Computed formation energy and maximum atomic spin moment for crystals of space group C2/m

Listed below are 15 crystals of space group C2/m with their formation energy and maximum atomic spin moment, all calculated with PBE using VASP.

```
crystal     formation energy (eV/atom)  max. spin moment of an atom (μB)
FeNiW4P6                        −0.398                               0.0
Nb4V2BC4                        −0.490                               0.0
ZnNi2Pt3                        −0.235                               0.6
Zr2HfMoS8                       −1.254                               1.1
V3MnP3                          −0.756                               1.2
SrFeCu9P4                       −0.248                               1.2
Nb6Co11B5                       −0.225                               1.3
Al5Co2Pd11                      −0.580                               1.5
FeNi2Mo2                        −0.004                               2.0
Mg2FeB6                         −0.097                               2.1
Ca4Fe3B2C3                       0.106                               2.2
Fe4Ni3                           0.017                               2.6
Na2CrFeF6                       −2.319                               3.5
KCrF3                           −2.499                               3.7
MnSnS2                          −0.421                               4.2
```

The formation energy ranges from −2.499 eV/atom for KCrF3 to 0.106 eV/atom for Ca4Fe3B2C3. No clear trend links the maximum atomic spin moment to the formation energy here.